Films with (10-10) faces and their calculated density of states near the Fermi level, surface energy and work function

The table below gives the density of states near the Fermi level, surface energy and work function of 8 films with (10-10) faces. I calculated all values with PBEsol in GPAW 26.7.0.

\begin{tabular}{lrrrrr}
\hline
crystal & crystal structure & film & DOS within 0.2 eV of the Fermi level (states/eV per atom) & surface energy (J/m²) & work function (eV) \\
\hline
In(10-10) & hcp & 11.6 Å & 0.46 & 0.40 & 3.9 \\
CaAs(10-10) & P-62m & 11.3 Å & 0.24 & 0.93 & 3.2 \\
NbMnP2(10-10) & P-3m1 & 5.6 Å & 0.78 & 1.79 & 4.9 \\
CoPt(10-10) & R-3m & 6.2 Å & 1.26 & 2.29 & 5.4 \\
Mn2P(10-10) & P-62m & 5.2 Å & 0.84 & 2.34 & 4.4 \\
MoN(10-10) & P6\_3/mmc & 7.4 Å & 0.61 & 2.37 & 4.8 \\
TaN(10-10) & NiAs type & 7.5 Å & 0.47 & 2.50 & 4.4 \\
Hf2TaC3(10-10) & P-3m1 & 5.6 Å & 0.35 & 3.89 & 3.8 \\
\hline
\end{tabular}

Of the crystals in the table, CoPt(10-10) has the highest density of states near the Fermi level (1.26 states/eV per atom) and CaAs(10-10) the lowest (0.24 states/eV per atom). The table shows a general trend of larger work functions in crystals with higher densities of states near the Fermi level. Compared with MoN(10-10), Mn2P(10-10) has a higher density of states near the Fermi level, 0.84 states/eV per atom against 0.61 states/eV per atom. Its work function, however, is smaller: 4.4 eV for Mn2P(10-10) and 4.8 eV for MoN(10-10).